**Crystals of the CsCl type that contain zinc, calculated density and lattice parameter a**

The following density and lattice parameter a values were obtained from the chgnet package calculations with CHGNet 0.3.0. The set comprised 12 crystals of the CsCl type that contain zinc. The mean atomic mass was not a result of the calculations. It followed from the chemical formula.

\begin{tabular}{lrrr}
\hline
crystal & density (g/cm³) & a (Å) & mean atomic mass (u) \\
\hline
ZnAu & 13.4 & 3.1943 & 131 \\
TmZn & 8.9 & 3.5179 & 117 \\
ErZn & 8.7 & 3.5358 & 116 \\
GdZn & 7.8 & 3.6176 & 111 \\
LaZn & 6.4 & 3.7571 & 102 \\
ZnAg & 8.9 & 3.1843 & 87 \\
YZn & 5.5 & 3.5875 & 77 \\
ZnCu & 8.3 & 2.9588 & 64 \\
ZnNi & 8.5 & 2.8891 & 62 \\
MnZn & 7.2 & 3.0344 & 60 \\
TiZn & 6.0 & 3.1491 & 57 \\
ScZn & 4.9 & 3.3457 & 55 \\
\hline
\end{tabular}

In most cases, the crystals with the higher density also showed the higher mean atomic mass. The trend did not hold for ZnNi compared with LaZn. Although ZnNi had the higher density (8.5 g/cm³ versus 6.4 g/cm³), its mean atomic mass (62 u) was lower than that of LaZn (102 u).

LaZn came out less dense than ZnNi despite heavier atoms. With density defined as mean atomic mass over volume per atom, this followed from its larger volume per atom, 26.52 Å³ compared with 12.06 Å³. Another departure from the tendency was recorded for MnZn against YZn. Although MnZn had the higher density of the two (7.2 g/cm³ versus 5.5 g/cm³), its mean atomic mass was lower than that of YZn (60 u versus 77 u). Volumes per atom were 23.09 Å³ for YZn and 13.97 Å³ for MnZn. Because density is mean atomic mass divided by volume per atom, this extra room made YZn the less dense crystal despite its heavier atoms. The density was highest for ZnAu (13.4 g/cm³) and lowest for ScZn (4.9 g/cm³).